**Results for crystals that contain mercury: band gaps**

The table below lists the band gaps of 10 crystals that contain mercury, as they were calculated with HSEsol in the unnamed plane-wave code. The atomic positions and cells had been relaxed with PBE before the present calculations were made. The mean atomic mass was derived from the formula of each crystal rather than from the calculations.

| crystal | band gap (eV) | mean atomic mass (u) |
|---|---|---|
| CdHgTeSe (P3m1) | 0.231 | 130 |
| In2HgS4 (P-42m) | 1.823 | 80 |
| Hg2PbSe2S (P-3m1) | 0.000 | 133 |
| NaAlHg2As2 (Ibam) | 0.000 | 100 |
| Cu2HgSnS4 (Pmn2_1) | 0.566 | 72 |
| Al2HgS4 (P-42m) | 2.367 | 55 |
| HgZnTe2 (R3m) | 0.575 | 130 |
| Cu2HgSnS4 (I-4) | 0.467 | 72 |
| Cd3Hg3Se5S (P3m1) | 0.344 | 114 |
| Be3HgO4 (Amm2) | 2.543 | 36 |

Although Cu2HgSnS4 (Pmn2_1) and HgZnTe2 hardly differed in band gap (0.566 eV against 0.575 eV), they differed clearly in mean atomic mass, which was 72 u for Cu2HgSnS4 (Pmn2_1) and 130 u for HgZnTe2. The band gap and the mean atomic mass largely ran against each other: a larger band gap usually came with a lower mean atomic mass. One exception was HgZnTe2: its band gap was larger than that of NaAlHg2As2 (0.575 eV against 0.000 eV), yet its mean atomic mass, 130 u, was higher than the 100 u of NaAlHg2As2. Splitting the table into the 3 crystals that contain selenium and the rest gave mean values of the band gap of 0.192 eV and 1.192 eV, respectively.